## Computed values for point defects in crystals that contain cobalt: change in volume per atom, distance to the site's neighbours, substitution energy and density of states near the Fermi level

We look at 8 point defects in crystals that contain cobalt in this table. The columns hold the change in volume per atom, distance to the site's neighbours, substitution energy and density of states near the Fermi level. Every value was calculated with VASP using r2SCAN.

```
crystal    crystal structure                      defect  change in volume (%)  mean distance to neighbours (Å)  substitution energy (eV)  DOS within 0.4 eV of the Fermi level (states/eV per atom)
CoNiSi4                 Pmmn  Fe-doped, cell of 24 atoms                   0.2                            2.291                       0.7                                                        0.2
FeCo2Si              Heusler  Al-doped, cell of 32 atoms                   1.4                            2.499                       1.8                                                        0.5
Zr4Co7Si6              Im-3m  Hf-doped, cell of 34 atoms                  -0.3                            2.739                       0.0                                                        0.5
Co9S8                  Fm-3m  Mn-doped, cell of 34 atoms                  -0.4                            2.277                       0.3                                                        0.5
CsCo2As2              I4/mmm  Ni-doped, cell of 25 atoms                   0.5                            2.323                       0.1                                                        0.6
Nb4CoP                P4/mcc  Te-doped, cell of 24 atoms                   3.4                            2.753                       3.2                                                        0.8
TaCo3             Cu3Au type   W-doped, cell of 32 atoms                  -0.5                            2.517                       0.7                                                        0.8
BeCo               CsCl type  Cu-doped, cell of 32 atoms                   2.8                            2.311                       1.7                                                        0.8
```

In this set, Te-doped Nb4CoP has the highest substitution energy: 3.2 eV. Hf-doped Zr4Co7Si6 lies at the other end, with 0.0 eV. A rough rule holds in this set. A larger change in volume per atom tends to come with a higher substitution energy. Treat it as a tendency only. Not every pair follows the trend. For Ni-doped CsCo2As2 the change in volume per atom is 0.5 % and the substitution energy is 0.1 eV. For W-doped TaCo3 they are -0.5 % and 0.7 eV. So Ni-doped CsCo2As2 has the larger change in volume per atom, but its substitution energy is lower.

These are neutral defects. Their energies are given for atoms exchanged with the pure elements.